Here we report calculated elastic constant C11, maximum zone-centre phonon frequency without LO shift and estimated Vickers hardness for 6 crystals that contain germanium. All values come from PET-MAD-S 1.6 calculations run in UPET 0.3.1.

\begin{tabular}{lrrrr}
\hline
crystal & structure & C11 (GPa) & max. phonon at Γ, no LO shift (cm⁻¹) & estimated Vickers hardness (GPa) \\
\hline
SiGe5N8 & R-3m & 529.83 & 871.16 & 27 \\
Ge3Sn3N8 & R-3m & 388.57 & 827.96 & 18 \\
Si3Ge & P3m1 & 160.75 & 490.56 & 8 \\
SiGe & wurtzite & 151.35 & 413.34 & 7 \\
GeSn4C3 & P-43m & 147.80 & 535.37 & 8 \\
GeSn2N4 & I-42d & 137.89 & 787.10 & 9 \\
\hline
\end{tabular}

At the top end of the maximum zone-centre phonon frequency without LO shift values sits SiGe5N8 with 871.16 cm⁻¹. At the bottom end is SiGe with 413.34 cm⁻¹. Broadly, where the maximum zone-centre phonon frequency without LO shift is higher, the estimated Vickers hardness is higher too.